Table: volume per atom, density and lattice parameter c of crystals of the WC type

For 8 crystals of the WC type, the table lists volume per atom, density and lattice parameter c. These are calculated values, obtained with EAM in LAMMPS 22 Jul 2025.

```
crystal	volume per atom (Å³)	density (g/cm³)	c (Å)
ZrTi	20.41	5.658	4.9229
TiTa	17.70	10.731	4.8225
TiAu	17.87	11.374	4.7883
TaCu	14.31	14.185	4.3574
AgAu	16.85	15.025	4.7916
AgPt	15.48	16.253	4.7816
CoPt	12.69	16.617	4.1273
NiPt	12.51	16.838	4.1268
```

The volume per atom is largest for ZrTi, at 20.41 Å³, and smallest for NiPt, at 12.51 Å³. Broadly, the larger the lattice parameter c, the larger the volume per atom, though the rule is not strict. There are exceptions, such as TiTa compared with TiAu. The lattice parameter c is larger for TiTa, at 4.8225 Å rather than 4.7883 Å, and yet the volume per atom is smaller, at 17.70 Å³ rather than 17.87 Å³.